## Table: shear modulus, longitudinal speed of sound, Poisson's ratio and Debye temperature of crystals of space group I4_1/amd

Below are 9 crystals of space group I4_1/amd. Their shear modulus, longitudinal speed of sound, Poisson's ratio and Debye temperature come from calculations with PBEsol, run in the unnamed code.

```
crystal  shear modulus (GPa)  longitudinal speed of sound (km/s)  Poisson's ratio  elastic Debye temperature (K)
HfCdN2                    91                                5.40            0.291                            419
TaGaO4                    84                                6.75            0.349                            489
ZnAu2O4                   26                                3.61            0.351                            240
MoB                      219                                8.44            0.228                            762
HfCuN2                    84                                5.53            0.309                            432
Ge                        41                                4.51            0.279                            314
TaBO4                    165                                7.98            0.262                            726
Sc2N                      79                                7.79            0.228                            611
TaAlO4                    98                                7.39            0.330                            566
```

Compare the columns for Debye temperature and Poisson's ratio. Where the Debye temperature is higher, the Poisson's ratio is mostly lower. Not every pair fits. Compare TaGaO4 (Debye temperature 489 K, Poisson's ratio 0.349) with Ge (Debye temperature 314 K, Poisson's ratio 0.279). The Debye temperature is higher for TaGaO4, and yet the Poisson's ratio is higher.